# Crystals that contain aluminium: band gap and effective electron mass

Included here are 10 crystals that contain aluminium, each with its band gap and effective electron mass. The calculations were carried out in CP2K at the PBE level. All structures were relaxed with r2SCAN in an earlier step, and were not relaxed again for these calculations.

| crystal | structure | band gap (eV) | electron mass (mₑ) |
|---|---|---|---|
| AlNO4 | P3_121 | 5.60 | 0.58 |
| AlPO4 | P3_121 | 5.92 | 0.53 |
| Al2GaSb3 | Imm2 | 0.78 | 0.15 |
| TaAlO4 | Cmmm | 1.84 | 0.87 |
| LuAl3O6 | R3 | 5.12 | 0.40 |
| AlInO3 | P6_3/mmc | 2.35 | 0.28 |
| LuScAl2O6 | I-42m | 3.01 | 1.17 |
| NaAlSiO4 | P6_3 | 4.18 | 0.51 |
| NbAlO4 | Cmmm | 1.36 | 0.87 |
| AlGaIn6S8 | Amm2 | 0.74 | 0.44 |

The largest effective electron mass in the table belongs to LuScAl2O6 (1.17 mₑ), and the smallest to Al2GaSb3 (0.15 mₑ). Within this table, effective electron mass and band gap show no clear relationship.